Elastic constant C12 and estimated Vickers hardness of crystals of space group P3m1

For this exercise we computed the elastic constant C12 and estimated Vickers hardness of 12 crystals of space group P3m1 with PBEsol, using VASP, and collected the results in the following table.

| crystal | C12 (GPa) | estimated Vickers hardness (GPa) |
|---|---|---|
| AlIn3SbAs3 | 41.11 | 4 |
| Al3GaIn2Sb6 | 34.95 | 4 |
| Al2GaSb3 | 33.74 | 4 |
| In3AsP2 | 42.64 | 5 |
| Al2SbP | 44.06 | 5 |
| AlGa3SbP3 | 55.71 | 5 |
| SiGe3Sn2 | 35.77 | 6 |
| Ga2InP3 | 45.69 | 7 |
| Al2Ga3InP6 | 54.00 | 7 |
| Ga5InP6 | 51.84 | 7 |
| AlGa3P2N2 | 79.73 | 9 |
| Al2GaIn3N6 | 108.70 | 11 |

If you plot the estimated Vickers hardness against the elastic constant C12, most points follow a rising trend, so a higher elastic constant C12 usually means a higher estimated Vickers hardness. Contrary to this tendency, AlGa3SbP3 has a higher elastic constant C12 than Ga2InP3 (55.71 GPa against 45.69 GPa), while its estimated Vickers hardness is lower (5 GPa against 7 GPa). The elastic constant C12 is highest for Al2GaIn3N6, at 108.70 GPa, and lowest for Al2GaSb3, at 33.74 GPa.